Calculated values (PBE, VASP 6.6.1) of the formation energy, mean nearest-neighbour distance, band gap and density are listed for 14 crystals that contain zinc.

```
crystal       structure  formation energy (eV/atom)  mean nearest-neighbour distance (Å)  band gap (eV)  density (g/cm³)
Zn2CdTe3           Imm2                      −0.457                               2.7062           0.82              5.5
ZnCdSe2            R-3m                      −0.426                               2.7433           0.00              6.5
Zn3SnS4          P4/mmm                      −0.403                               2.5104           0.00              4.9
ScZnGaO4            R3m                      −2.327                               1.9902           2.26              4.9
Zr3Hf2NbZn6        Cmm2                      −0.125                               2.7917           0.00              8.5
ZnCd3TeSe2S          Pm                      −0.583                               2.5586           0.34              5.2
ZnSnTeC      I2_12_12_1                       0.451                               2.3032           0.00              6.0
Zn3Pt3SiSn         Amm2                      −0.263                               2.6113           0.00             12.0
Zn2Cd3Te5          Imm2                      −0.452                               2.7457           0.68              5.5
Ca3ZnO4            Imm2                      −2.471                               2.1738           2.13              3.3
ZnSeO4            F-43m                      −0.046                               1.9061           0.00              3.3
Y2ScZn8In          Pmm2                      −0.312                               2.7038           0.00              6.2
Mg3Zn5O8             C2                      −1.881                               1.9683           1.68              4.3
Zn5Co3Ru2         P-6m2                       0.066                               2.5726           0.00              8.9
```

In most cases, the crystal with the higher density also has the larger mean nearest-neighbour distance. This does not hold for Zn5Co3Ru2 and Zn2Cd3Te5. The density of Zn5Co3Ru2, 8.9 g/cm³, exceeds the 5.5 g/cm³ of Zn2Cd3Te5, but the mean nearest-neighbour distance of Zn5Co3Ru2 is smaller: 2.5726 Å against 2.7457 Å. For the 4 crystals that contain oxygen, the density averages 4.0 g/cm³. For the remaining crystals it averages 6.9 g/cm³.

Band gaps from PBE usually come out smaller than the measured ones.